## Table of formation energy, density and mean nearest-neighbour distance for crystals that contain zirconium

Below are the formation energy, density and mean nearest-neighbour distance of 13 crystals that contain zirconium. Every value was computed with r2SCAN using VASP.

| crystal | structure | formation energy (eV/atom) | density (g/cm³) | mean nearest-neighbour distance (Å) |
|---|---|---|---|---|
| Ba3Zr2HfO9 | Cmmm | -3.69 | 6.889 | 2.262 |
| BaCaZrHfO6 | I-4 | -3.65 | 6.533 | 2.187 |
| ZrSiO4 | P2_12_12 | -3.12 | 5.044 | 1.810 |
| ZrHfSiSnO8 | Pmm2 | -3.01 | 6.280 | 1.836 |
| ZrWO5 | I4mm | -2.74 | 4.297 | 1.873 |
| ZrSi3O8 | Cmmm | -2.27 | 4.198 | 1.755 |
| ZrHfN2 | P3m1 | -2.00 | 10.490 | 2.254 |
| Zr3Hf5C2N6 | Pm | -1.81 | 11.057 | 2.261 |
| Zr5HfC2N4 | Pm | -1.74 | 8.031 | 2.292 |
| ZrTiPd2Si4 | Pm | -0.53 | 6.125 | 2.451 |
| ZrTa7Si8 | Pmmm | -0.25 | 10.294 | 2.595 |
| ZrTiTa2Si2 | Amm2 | -0.23 | 9.118 | 2.602 |
| ZrSi2 | fluorite | 0.25 | 3.936 | 2.723 |

In this set, ZrSi3O8 has the smallest mean nearest-neighbour distance, at 1.755 Å, and ZrSi2 the largest mean nearest-neighbour distance, at 2.723 Å. There is a general tendency here: where the mean nearest-neighbour distance is larger, the formation energy is usually higher as well. This does not hold for Ba3Zr2HfO9 and ZrSi3O8. The mean nearest-neighbour distance of Ba3Zr2HfO9 is larger (2.262 Å against 1.755 Å), but its formation energy of -3.69 eV/atom is lower than the -2.27 eV/atom of ZrSi3O8. Ba3Zr2HfO9 and ZrHfN2 have almost the same mean nearest-neighbour distance (2.262 Å and 2.254 Å), but their formation energy differs clearly: -3.69 eV/atom against -2.00 eV/atom.